The following table summarizes the density and lattice parameter a of 15 crystals with the zinc-blende structure, as calculated with VASP 6.6.1 at the revPBE level. The values of the mean atomic mass follow from the formula of each crystal and are not computed quantities.

```json
[
  {"crystal": "SiC", "mean atomic mass (u)": 20.0, "density (g/cm³)": 3.1, "a (Å)": 4.39},
  {"crystal": "AlN", "mean atomic mass (u)": 20.5, "density (g/cm³)": 3.2, "a (Å)": 4.42},
  {"crystal": "BeS", "mean atomic mass (u)": 20.5, "density (g/cm³)": 2.3, "a (Å)": 4.91},
  {"crystal": "MgS", "mean atomic mass (u)": 28.2, "density (g/cm³)": 2.0, "a (Å)": 5.74},
  {"crystal": "AlP", "mean atomic mass (u)": 29.0, "density (g/cm³)": 2.3, "a (Å)": 5.53},
  {"crystal": "BAs", "mean atomic mass (u)": 42.9, "density (g/cm³)": 5.0, "a (Å)": 4.84},
  {"crystal": "ZnS", "mean atomic mass (u)": 48.7, "density (g/cm³)": 3.9, "a (Å)": 5.50},
  {"crystal": "GaP", "mean atomic mass (u)": 50.3, "density (g/cm³)": 3.9, "a (Å)": 5.54},
  {"crystal": "AlAs", "mean atomic mass (u)": 51.0, "density (g/cm³)": 3.5, "a (Å)": 5.76},
  {"crystal": "GaGe", "mean atomic mass (u)": 71.2, "density (g/cm³)": 4.7, "a (Å)": 5.85},
  {"crystal": "GaAs", "mean atomic mass (u)": 72.3, "density (g/cm³)": 4.9, "a (Å)": 5.79},
  {"crystal": "InP", "mean atomic mass (u)": 72.9, "density (g/cm³)": 4.5, "a (Å)": 6.00},
  {"crystal": "CuI", "mean atomic mass (u)": 95.2, "density (g/cm³)": 5.4, "a (Å)": 6.16},
  {"crystal": "HgS", "mean atomic mass (u)": 116.3, "density (g/cm³)": 6.9, "a (Å)": 6.06},
  {"crystal": "HgTe", "mean atomic mass (u)": 164.1, "density (g/cm³)": 7.2, "a (Å)": 6.73}
]
```

In most cases, the density is higher where the mean atomic mass is higher. Contrary to this tendency, MgS has a higher mean atomic mass than SiC (28.2 u against 20.0 u), while its density is lower (2.0 g/cm³ against 3.1 g/cm³). The lower density of MgS compared with SiC arises entirely from the larger volume per atom of MgS, 23.6 Å³ against 10.6 Å³. The heavier atoms of MgS are outweighed by this difference in volume, as the density equals the mean atomic mass over the volume per atom. Likewise, AlAs has a higher mean atomic mass than BAs (51.0 u and 42.9 u, respectively), yet the density of AlAs is lower (3.5 g/cm³ compared with 5.0 g/cm³). Although the atoms of AlAs are heavier, AlAs is less dense than BAs. This is explained by the larger volume per atom of AlAs, 23.9 Å³ against 14.2 Å³, since the density is given by the mean atomic mass divided by the volume per atom. The lowest density is obtained for MgS, with 2.0 g/cm³, and the highest for HgTe, with 7.2 g/cm³.